Elastic constant C11, volume per atom and elastic constant C13 in a set of crystals that contain phosphorus

The table below gives the elastic constant C11, volume per atom and elastic constant C13 of 6 crystals that contain phosphorus, calculated with r2SCAN in VASP 6.6.1.

\begin{tabular}{lrrrr}
\hline
crystal & structure & C11 (GPa) & volume per atom (Å³) & C13 (GPa) \\
\hline
K4CdP2 & R-3m & 32 & 36.11 & 8 \\
In4SbAs2P & P-42m & 78 & 29.38 & 42 \\
In2CdSnP4 & I-42m & 96 & 25.62 & 53 \\
SrMg2P2 & P-3m1 & 120 & 23.17 & 28 \\
Al2GaInP4 & P-4m2 & 159 & 21.63 & 62 \\
CuPN2 & I-42d & 320 & 9.54 & 182 \\
\hline
\end{tabular}

The elastic constant C13 and the elastic constant C11 broadly rise together: entries whose elastic constant C13 is higher mostly have an elastic constant C11 that is higher too. One departure from the trend involves In4SbAs2P and SrMg2P2. The elastic constant C13 is 42 GPa for In4SbAs2P and 28 GPa for SrMg2P2, whereas the elastic constant C11 is 78 GPa and 120 GPa respectively, so the elastic constant C11 of In4SbAs2P is lower despite its higher elastic constant C13. Of the crystals listed, CuPN2 has the highest elastic constant C13, at 182 GPa, and K4CdP2 the lowest elastic constant C13, at 8 GPa.